Crystals of space group Pm: band gaps

Below are 8 crystals of space group Pm. The columns give their band gaps. These values come from PBE+D3 calculations in GPAW. Before these calculations, the structures had been relaxed with PBEsol. Mean atomic mass is taken from the formula. It is not part of the computed results.

```
crystal,band gap (eV),mean atomic mass (u)
MgZn4Cd3O8,0.4,47
Zn3Al2Si3N8,2.0,28
AlIn3As2P2,0.5,73
Si3Ge3Sb8,0.0,91
Al2Ga2Sb3As,0.0,79
MgZn2Al2Si3N8,2.1,25
GaIn3As2P2,0.0,78
Cu2Ag3AuSn2,0.0,111
```

3 crystals contain zinc. Their mean band gap is 1.5 eV. The mean for the others is 0.1 eV. The mean atomic mass mostly falls as the band gap grows. A few crystals may break this pattern. Compare AlIn3As2P2 with MgZn4Cd3O8. The band gap is larger for AlIn3As2P2, at 0.5 eV against 0.4 eV. The mean atomic mass of AlIn3As2P2, 73 u, is nevertheless higher than that of MgZn4Cd3O8, 47 u.

The band gaps here come from PBE+D3. Such band gaps are usually smaller than measured ones. Not all of these crystals are known to be makeable. Calculations like these cannot decide that. Some exist only on paper.